**Overview of crystals of two elements with calculated Young's modulus, Poisson's ratio, longitudinal speed of sound and Debye temperature**

We calculate the Young's modulus, Poisson's ratio, longitudinal speed of sound and Debye temperature of 10 crystals of two elements with MACE-MPA-0, using MACE, and collect the values in the table below.

```
crystal   structure  Young's modulus (GPa)  Poisson's ratio  longitudinal speed of sound (km/s)  elastic Debye temperature (K)
CoPd8        I4/mmm                  149.8             0.34                                 4.5                         303.24
LaBi      rock salt                   77.4             0.23                                 3.4                         198.61
Co3Rh          R-3m                  280.9             0.28                                 6.1                         488.64
NbNi4          I4/m                  222.6             0.32                                 6.0                         445.18
PdPt3    Cu3Au type                  159.1             0.38                                 4.1                         237.73
WO3          P6/mmm                  244.2             0.25                                 6.9                         526.76
VAg3     Cu3Au type                   60.1             0.36                                 3.4                         203.74
SnSb7           R3m                   27.3             0.36                                 2.7                         133.52
Fe4Pd          R-3m                  167.7             0.33                                 5.3                         387.34
BaCa3         Fm-3m                   16.2             0.31                                 3.1                         151.74
```

A higher Young's modulus tends to go with a higher longitudinal speed of sound in this table. Co3Rh departs from this tendency: its Young's modulus is higher than that of WO3 (280.9 GPa against 244.2 GPa), yet its longitudinal speed of sound is lower (6.1 km/s against 6.9 km/s). Co3Rh has the highest Young's modulus in the table, at 280.9 GPa, and BaCa3 the lowest, at 16.2 GPa.